Fermi velocity and density of states near the Fermi level across crystals that contain indium

For 7 crystals that contain indium, we calculated the Fermi velocity and density of states near the Fermi level. The calculations used r2SCAN+D3(BJ) and were carried out in GPAW 26.7.0. The mean atomic mass is not a computed result. It follows directly from each formula.

```
crystal	structure	mean Fermi velocity (×10⁵ m/s)	DOS within 0.2 eV of the Fermi level (states/eV per atom)	mean atomic mass (u)
In2BiAs	P4mm	5.369	0.2	128.39
InCu2Au	F-43m	13.508	0.3	109.72
LiIn	CsCl type	13.108	0.3	60.88
Li3In	Fm-3m	9.197	0.4	33.91
InTe	rock salt	9.956	0.5	121.21
InS	rock salt	8.104	0.5	73.44
SrIn	CsCl type	8.521	0.5	101.22
```

The Fermi velocity spans a range from 5.369 ×10⁵ m/s for In2BiAs to 13.508 ×10⁵ m/s for InCu2Au. Sorting the crystals by Fermi velocity does not sort them by mean atomic mass in any recognisable way.